### Crystals of space group P2/m: band gaps

Listed below are 11 crystals of space group P2/m with their band gaps, as calculated with HSE06@PBE in GPAW 26.7.0. The crystal structures had been relaxed beforehand with PBEsol. Unlike the other columns, the mean atomic mass was derived from the formula rather than calculated.

```
crystal        mean atomic mass (u)  band gap (eV)
Si3GeO8                          24          5.901
Si3SnO8                          28          4.994
Mg4TeSeS2                        46          1.527
CaBrCl                           52          6.393
Sr4ZrHf2SnO12                    55          6.005
Hf3SiO8                          58          4.903
GaAlAs2                          62          0.575
La4SeSO4                         73          3.974
NaLaCd4P4                        74          1.506
MgInSe2I                         85          1.182
NaLaMg4Bi4                      110          0.802
```

The crystals with the higher mean atomic mass generally had the smaller band gap. Not every crystal followed this tendency. CaBrCl, with a mean atomic mass of 52 u, had a higher mean atomic mass than Si3GeO8 (24 u), yet its band gap of 6.393 eV was larger than the 5.901 eV of Si3GeO8. The band gap ranged from 0.575 eV for GaAlAs2 to 6.393 eV for CaBrCl. Divided into the 5 crystals that contain oxygen and the remaining ones, the table gave mean values of band gap of 5.155 eV and 1.998 eV. Although the mean atomic mass of La4SeSO4 (73 u) was close to that of NaLaCd4P4 (74 u), the band gap differed markedly between them, 3.974 eV against 1.506 eV.